## Calculated density of states near the Fermi level, work function and mean nearest-neighbour distance of films with (100) faces

So far I have finished 18 films with (100) faces. The table shows their density of states near the Fermi level, work function and mean nearest-neighbour distance, all calculated with PBE in VASP.

```
crystal           crystal structure                     film  DOS within 0.2 eV of the Fermi level (states/eV per atom)  work function (eV)  mean nearest-neighbour distance (Å)
PtMo(100)                      Pmma                    6.8 Å                                                      1.165                5.12                                 2.71
Cu2Pd5(100)                    C2/m                   10.9 Å                                                      1.340                4.90                                 2.63
IrMo(100)                      Pmma                   13.4 Å                                                      0.775                4.77                                 2.65
Al2CoNi(100)                 I4/mmm                    4.1 Å                                                      0.806                4.74                                 2.47
Fe3Co2Ni(100)                  Cmmm                    7.8 Å                                                      0.948                4.73                                 2.42
W3SbP2(100)                       –   9 Å, Sb at the surface                                                      0.621                4.71                                 2.53
CoNiSi2(100)                 Pmn2_1                    7.9 Å                                                      0.498                4.62                                 2.24
TiCo2MoSi2(100)              Pmn2_1                    7.2 Å                                                      0.979                4.53                                 2.33
NbW2Mo2(100)                   C2/m                    6.5 Å                                                      0.999                4.28                                 2.64
TaWSi4(100)                    Cmmm                    9.2 Å                                                      0.537                4.25                                 2.59
TiAlPdAs(100)                Pmn2_1                    3.6 Å                                                      0.739                4.19                                 2.44
PtBi2(100)                   I4/mmm                    5.1 Å                                                      0.408                4.03                                 2.89
ScTaRu2Si2(100)              Pmn2_1                    4.0 Å                                                      0.702                3.95                                 2.47
CoMo2S4(100)                   C2/m                   11.3 Å                                                      0.612                3.85                                 2.28
Mg4ZnPd(100)                   C2/m                   20.1 Å                                                      0.353                3.21                                 2.77
La3Al2Ga3Sn(100)                  –  13 Å, Sn at the surface                                                      0.934                3.20                                 2.87
TiNi(100)                         –   8 Å, Ti at the surface                                                      1.019                3.18                                 2.48
CsRb(100)                    P4/mmm                   13.9 Å                                                      1.140                2.13                                 5.16
```

Of the crystals in the table, CsRb(100) has the largest mean nearest-neighbour distance (5.16 Å) and CoNiSi2(100) the smallest mean nearest-neighbour distance (2.24 Å). Knowing the mean nearest-neighbour distance of a crystal here tells me little about its work function. The mean nearest-neighbour distance of Al2CoNi(100), 2.47 Å, is close to that of TiNi(100), 2.48 Å. The work function is not, since I get 4.74 eV and 3.18 eV.